### Strontium vacancies and their defect formation energy and density of states near the Fermi level

For this table we took 11 strontium vacancies and ran r2SCAN calculations in VASP to get their defect formation energy and density of states near the Fermi level.

```
crystal     crystal structure                                                defect  defect formation energy (eV)  DOS within 0.4 eV of the Fermi level (states/eV per atom)
Ba2Sr7                  P-3m1  Sr vacancy (next to 3 Ba and 5 Sr), cell of 35 atoms                         0.945                                                        1.4
SrCu2Sb2               P4/nmm                          Sr vacancy, cell of 29 atoms                         3.559                                                        0.3
Ba2SrSi6                  P-1                          Sr vacancy, cell of 35 atoms                         2.574                                                        0.3
SrAu5                  P6/mmm                          Sr vacancy, cell of 53 atoms                         0.276                                                        0.3
SrPtAs               P6_3/mmc                          Sr vacancy, cell of 23 atoms                         4.513                                                        0.6
Sr3NbAl2O9              P-3m1            Sr vacancy (site 2 of 2), cell of 44 atoms                         9.592                                                        0.4
Sr                        bcc                          Sr vacancy, cell of 31 atoms                         0.924                                                        1.5
SrCu4As2                 R-3m                          Sr vacancy, cell of 27 atoms                         2.930                                                        0.2
SrCuP                P6_3/mmc                          Sr vacancy, cell of 23 atoms                         3.608                                                        0.2
SrPt2             cubic Laves                          Sr vacancy, cell of 23 atoms                        -0.758                                                        0.5
SrHfB2C2                P-3m1                          Sr vacancy, cell of 23 atoms                        -1.707                                                        0.2
```

The Sr vacancy in Sr3NbAl2O9 stood out with the highest defect formation energy of the set, 9.592 eV, and the Sr vacancy in SrHfB2C2 with the lowest defect formation energy, -1.707 eV. Between density of states near the Fermi level and defect formation energy we found no clear relation in this table.